**Films that contain carbon: ionisation energy and electron affinity**

Listed are 12 films that contain carbon. For each, ionisation energy and electron affinity were calculated with LDA, using Quantum ESPRESSO. Input structures: relaxed with PBE.

| crystal | crystal structure | film | ionisation energy (eV) | electron affinity (eV) |
|---|---|---|---|---|
| LiBC5(010) | – | 12 Å, C at the surface | 5.46 | 5.25 |
| Si2GeC(11-20) | P3m1 | 7.1 Å | 4.90 | 4.59 |
| CO2(001) | P4_12_12 | 16.9 Å | 9.45 | 3.94 |
| Al2CO(010) | Ima2 | 7.8 Å | 4.46 | 3.94 |
| HfC(110) | zinc blende | 14.3 Å | 3.44 | 3.32 |
| Si2CN4(100) | Aea2 | 13.8 Å | 6.86 | 3.21 |
| ZrSiC2(11-20) | R3m | 9.9 Å | 3.91 | 3.19 |
| SiC(10-10) | wurtzite | 21.4 Å, H-capped | 5.07 | 2.73 |
| SrCO3(010) | Pnma | 10.3 Å | 6.31 | 2.57 |
| BaCO3(11-20) | R3m | 10.8 Å | 5.45 | 1.56 |
| Rb2PdC2(11-20) | P-3m1 | 10.9 Å | 2.67 | 1.53 |
| Li2CO3(001) | C2/c | 8.7 Å | 6.34 | 1.29 |

Across the listed crystals, ionisation energy and electron affinity vary without a clear connection.